For 7 crystals that contain beryllium, the minimum direct gap and effective hole mass were calculated with PBE, using SIESTA. The results are given in the following table. These calculations were performed on structures relaxed in advance with PBEsol. Values of the mean atomic mass were taken from the chemical formula and did not come from the calculations.

```
crystal        structure  minimum direct gap (eV)  mean atomic mass (u)  hole mass (mₑ)
ZnBe3O4             Amm2                    3.740                 19.55             1.3
Zn3BeO4             P3m1                    1.491                 33.64             0.8
MgBe3Se2S2           R3m                    2.770                 34.18             0.6
Be3CdSe2S2           R3m                    1.366                 45.19             0.5
ZnBe3Se2S2           R3m                    3.109                 39.31             0.4
Be3HgSe2S2           R3m                    0.563                 56.21             0.4
ZnBeCd4Te4Se2       P3m1                    0.524                 99.36             0.2
```

On the whole, the mean atomic mass decreased as the effective hole mass increased, so that crystals with a larger effective hole mass mostly had a lower mean atomic mass. An exception to this tendency was Be3CdSe2S2: its effective hole mass was larger than that of ZnBe3Se2S2 (0.5 mₑ against 0.4 mₑ), yet its mean atomic mass was higher (45.19 u against 39.31 u). The effective hole mass ranged from 0.2 mₑ for ZnBeCd4Te4Se2 to 1.3 mₑ for ZnBe3O4.